# Table of Poisson's ratio, formation energy, mean nearest-neighbour distance and Young's modulus: crystals that contain aluminium

Below are Poisson's ratio, formation energy, mean nearest-neighbour distance and Young's modulus of 6 crystals that contain aluminium, all computed with RPBE in VASP.

```
crystal,structure,Poisson's ratio,formation energy (eV/atom),mean nearest-neighbour distance (Å),Young's modulus (GPa)
ScAl3N4,Pm-3m,0.184,-1.07,2.122,413.67
ScAlN2,P4/mmm,0.190,-1.21,2.179,376.15
Sc3AlN4,Pm-3m,0.190,-1.44,2.234,356.55
AlP,zinc blende,0.251,-0.63,2.398,118.14
Ba2TaAlO6,Fm-3m,0.260,-2.78,2.192,212.03
Al2RhIr,P4/mmm,0.303,-1.01,2.615,240.55
```

The highest Young's modulus belongs to ScAl3N4 (413.67 GPa), the lowest to AlP (118.14 GPa). By and large, the crystals with the higher Young's modulus are those with the lower Poisson's ratio.

Al2RhIr and AlP break the pattern. The Young's modulus of Al2RhIr is higher (240.55 GPa against 118.14 GPa), but its Poisson's ratio is higher (0.303 against 0.251). The 3 crystals that contain scandium have a mean Young's modulus of 382.12 GPa. The others average 190.24 GPa.